### Calculated volumes per atom for crystals that contain zinc

The table below lists volumes per atom for 9 crystals that contain zinc, calculated with PBEsol in VASP. The mean atomic mass is not a calculated result. It follows directly from the formula.

```
crystal    structure  mean atomic mass (u)  volume per atom (Å³)
TiZn2SnO6         R3                  39.3                10.880
ScZnInO4         R3m                  41.3                12.602
MgZnCd2O4        R3m                  47.3                13.950
Zn2PH          P-6m2                  40.7                15.799
ZnCd         WC type                  88.9                17.678
Zn2Cd3S5      I4/mmm                  62.8                18.348
ZnCdP4          F222                  50.3                19.794
MgZnAgSb       F-43m                  79.8                19.866
MnZnCdSe3       Imm2                  78.3                24.941
```

The volume per atom is largest for MnZnCdSe3, with 24.941 Å³, and smallest for TiZn2SnO6, with 10.880 Å³. On the whole, the mean atomic mass rises with the volume per atom: where the volume per atom is larger, the mean atomic mass is mostly higher too. For ZnCdP4 and ZnCd the order is different: ZnCdP4 has the larger volume per atom (19.794 Å³ versus 17.678 Å³), while its mean atomic mass (50.3 u) is lower than that of ZnCd (88.9 u). Although ZnCdP4 and MgZnAgSb share nearly the same volume per atom (19.794 Å³, 19.866 Å³), they differ clearly in mean atomic mass (50.3 u, 79.8 u).

Whether all of these crystals can be made is not something these calculations can tell. Some exist only on paper.